The values in the table were obtained from LC-ωPBE calculations in VASP 6.6.1 and cover the band gaps of 8 crystals of four elements. All structures used here had first been relaxed with HSE06. The mean atomic mass was taken from the chemical formula and was not calculated.

```json
[
  {"crystal": "Mg2Ge2Sb3As", "structure": "C2", "mean atomic mass (u)": 79.26, "band gap (eV)": 5.1},
  {"crystal": "MgGa2SiAs4", "structure": "Ama2", "mean atomic mass (u)": 61.44, "band gap (eV)": 5.3},
  {"crystal": "Mg2Ge2SbAs3", "structure": "C2", "mean atomic mass (u)": 67.55, "band gap (eV)": 5.4},
  {"crystal": "MgGa2SiAs4", "structure": "Aem2", "mean atomic mass (u)": 61.44, "band gap (eV)": 5.6},
  {"crystal": "CdAg2SnS4", "structure": "Pmn2_1", "mean atomic mass (u)": 71.89, "band gap (eV)": 6.4},
  {"crystal": "Rb2K2Br2O", "structure": "I4/mmm", "mean atomic mass (u)": 60.71, "band gap (eV)": 7.4},
  {"crystal": "Ba2LaRuO6", "structure": "P-1", "mean atomic mass (u)": 61.06, "band gap (eV)": 7.7},
  {"crystal": "Rb2Li2Br2O", "structure": "I4/mmm", "mean atomic mass (u)": 51.52, "band gap (eV)": 8.6}
]
```

In this set, the band gap was largest for Rb2Li2Br2O, with 8.6 eV, and smallest for Mg2Ge2Sb3As, with 5.1 eV. Crystals with a higher mean atomic mass mostly had a smaller band gap. CdAg2SnS4 did not follow this tendency. Its mean atomic mass was higher than that of MgGa2SiAs4 (Ama2) (71.89 u against 61.44 u), yet its band gap was larger, at 6.4 eV against 5.3 eV.